Band gap and density of crystals that contain gallium

This table gives band gap and density for 12 crystals that contain gallium. The values are not measured. They were calculated with WC, using GPAW 26.7.0. Only the mean atomic mass does not come from the calculations. It is computed from the formula.

```
crystal,structure,band gap (eV),density (g/cm³),mean atomic mass (u)
GaAlN2,P-4m2,2.669,4.6,31.2
AlGaTeS2,Cc,1.901,3.8,57.7
AlGa2SbP2,P3m1,0.000,4.2,58.4
AgGaS2,I-42d,0.813,4.7,60.4
Ga2HgS4,I-4,1.580,4.9,66.9
AlGaSbAs,R3m,0.000,4.7,73.3
GaInCdSiAs4,I-4,0.209,5.3,78.1
GaInAs2,R3m,0.000,5.4,83.6
GaAgSe2,I-42d,0.164,5.7,83.9
GaIn2Sb2P,Imm2,0.000,5.4,95.6
GaSb,zinc blende,0.000,5.6,95.7
Ga3Pt2,P-3m1,0.000,12.1,119.9
```

The highest density in the table belongs to Ga3Pt2 (12.1 g/cm³), and the lowest to AlGaTeS2 (3.8 g/cm³). The table shows a tendency for the mean atomic mass to increase with the density. Some crystals do not fit this tendency. Compare GaAlN2 and AlGaTeS2. GaAlN2 has the higher density, 4.6 g/cm³ against 3.8 g/cm³. Its mean atomic mass, however, is lower: 31.2 u against 57.7 u. A larger volume per atom accounts for the lower density of AlGaTeS2. Each atom of AlGaTeS2 occupies 25.145 Å³, while each atom of GaAlN2 occupies 11.173 Å³. Density is mean atomic mass over volume per atom, so AlGaTeS2 ends up less dense than GaAlN2 despite its heavier atoms.